Volume per atom, formation energy, refractive index and band gap across crystals of four elements

The numbers below are calculated, not measured: volume per atom, formation energy, refractive index and band gap for 7 crystals of four elements, obtained with PBE in the unnamed code.

| crystal | structure | volume per atom (Å³) | formation energy (eV/atom) | long-wavelength refractive index | band gap (eV) |
|---|---|---|---|---|---|
| Al2InAs2P | Imm2 | 24.3 | −0.4308 | 3.2 | 1.305 |
| K2Au2GeSe4 | Fddd | 29.8 | −0.6417 | 2.5 | 1.262 |
| K2Na2GeSe4 | Fddd | 31.7 | −0.9491 | 2.1 | 1.454 |
| Cs2HgPdCl6 | I4/mmm | 32.2 | −1.2237 | 2.0 | 1.279 |
| Rb2SnBr3Cl3 | Fmm2 | 34.5 | −1.4158 | 1.7 | 1.683 |
| KNaH2S2 | Pm | 21.7 | −0.7121 | 1.7 | 2.867 |
| Rb2SnBrCl5 | I4mm | 32.7 | −1.4920 | 1.7 | 2.167 |

If you take the 3 entries that contain chlorine, their refractive index averages 1.8. For the others the average is 2.4. Formation energy and refractive index broadly move in the same direction in this set: a higher formation energy tends to come with a higher refractive index. KNaH2S2 and Cs2HgPdCl6 go against the trend. The formation energy is higher for KNaH2S2 (−0.7121 eV/atom versus −1.2237 eV/atom), but the refractive index of KNaH2S2 (1.7) is lower than that of Cs2HgPdCl6 (2.0).

Expect the PBE band gaps to be somewhat smaller than measured ones. One thing to watch: PBE tends to give slightly larger volumes than measured, and therefore slightly lower densities.